Table of band gap and electron affinity for films with (001) faces that contain silicon

Listed below are 13 films with (001) faces that contain silicon. For each, the band gap and electron affinity were obtained by calculation with HSE06@PBE in GPAW 26.7.0. The crystal structures had previously been relaxed with PBEsol.

| crystal | crystal structure | film | band gap (eV) | electron affinity (eV) |
|---|---|---|---|---|
| SiO2(001) | P4_32_12 | 8.8 Å | 5.537 | 3.9 |
| Si5Se2O8(001) | – | 9 Å, Se at the surface | 3.532 | 3.7 |
| Si(001) | diamond | 20.4 Å, H-capped | 1.426 | 3.7 |
| SiGeO4(001) | P2_1/c | 7.0 Å | 4.832 | 3.7 |
| Si5S2O8(001) | – | 9 Å, S at the surface | 4.201 | 3.7 |
| SrCaSi(001) | Pnma | 18.0 Å | 0.638 | 2.0 |
| ZrSiO4(001) | I4_1/a | 5.2 Å | 6.291 | 2.4 |
| Zr3Si3S4O8(001) | – | 8 Å, S at the surface | 2.419 | 4.1 |
| SiGe4(001) | C2/m | 8.5 Å, H-capped | 2.025 | 3.2 |
| Al2SiO5(001) | Cmcm | 4.5 Å | 4.540 | 2.1 |
| Al2Si2O7(001) | C2/c | 8.8 Å | 6.579 | 1.7 |
| Si2GeN4(001) | P2_1/m | 13.6 Å | 4.455 | 3.6 |
| BaSiN2(001) | Cmce | 3.8 Å | 2.402 | 1.3 |

The largest band gap in the table belongs to Al2Si2O7(001), with 6.579 eV, and the smallest to SrCaSi(001), with 0.638 eV. Within this table, the band gap and the electron affinity show no clear relation. With almost equal band gap, at 2.419 eV for Zr3Si3S4O8(001) and 2.402 eV for BaSiN2(001), the two crystals differ distinctly in electron affinity, at 4.1 eV and 1.3 eV respectively.